Films that contain tin: mean nearest-neighbour distance and surface energy

This table covers 16 films that contain tin. Its columns hold the mean nearest-neighbour distance and surface energy, which we obtain from SevenNet-0 calculations in SevenNet 0.13.0.

```
crystal           crystal structure    film  mean nearest-neighbour distance (Å)  surface energy (J/m²)
Tl2CdSnTe4(100)               I-42m   4.3 Å                               3.0284                   0.08
SnPbSe2(100)                 P4/nmm   4.3 Å                               2.8210                   0.13
AuPtSn8(010)                   C222  11.8 Å                               2.8146                   0.17
MgSnPbSe3(11-20)               P3m1   8.3 Å                               2.7136                   0.19
MgSnSb2(11-20)                  R3m   6.9 Å                               2.7985                   0.34
CuAu3Sn4(100)                  C2/m  16.1 Å                               2.7178                   0.49
CuSnO2(100)                    I4mm   5.8 Å                               1.9913                   0.56
HgSnCO(11-20)                   R3m  10.9 Å                               2.0881                   0.61
Cu2AgAuSn2(100)                I4mm   6.3 Å                               2.6907                   0.63
SnGeSiC(11-20)                 P3m1   7.4 Å                               2.0666                   0.66
Zr2SiSnO8(100)                I-4m2   3.4 Å                               1.8577                   0.72
MgNi2Sn(110)                Heusler  10.8 Å                               2.5853                   0.83
In2SiSnO7(010)                   Cm   4.4 Å                               1.8628                   1.08
GeSnO4(001)                  P2_1/c   7.4 Å                               1.8999                   1.16
HfSnO4(100)                    C2/m  10.5 Å                               2.0649                   1.17
Fe3Sn(110)                    Fm-3m   6.3 Å                               2.5485                   1.34
```

- The mean nearest-neighbour distance ranges from 1.8577 Å for Zr2SiSnO8(100) to 3.0284 Å for Tl2CdSnTe4(100).
- Where the surface energy is higher, the mean nearest-neighbour distance tends to be smaller.
- Compare MgNi2Sn(110) and CuSnO2(100). The surface energy of MgNi2Sn(110) is higher, 0.83 J/m² against 0.56 J/m², but its mean nearest-neighbour distance is larger: 2.5853 Å against 1.9913 Å.